With GLLB-SC in GPAW, the band gaps were calculated for 7 crystals that contain sulfur. The table collects the results. For the crystal structures, a prior relaxation with PBE+D3(BJ) was used. The mean atomic mass is not a result of the calculations. It follows directly from the chemical formula.

| crystal | band gap (eV) | mean atomic mass (u) |
|---|---|---|
| ZrSn4S10 (P-3m1) | 1.968 | 59 |
| CaBiS2F (P4/nmm) | 1.522 | 66 |
| W2Se3S (C2/m) | 1.274 | 106 |
| Mo2SeS3 (Pmn2_1) | 1.161 | 61 |
| Mo4Se7S (Cm) | 1.138 | 81 |
| Sb4Te4SeS (Cm) | 0.483 | 111 |
| Bi2Sb2TeSe3S2 (Cm) | 0.344 | 109 |

The largest band gap in the table belongs to ZrSn4S10, at 1.968 eV, and the smallest to Bi2Sb2TeSe3S2, at 0.344 eV. A higher mean atomic mass usually comes with a smaller band gap in this table, with some exceptions. Against this tendency, CaBiS2F has a higher mean atomic mass than Mo2SeS3 (66 u against 61 u) but a larger band gap (1.522 eV against 1.161 eV).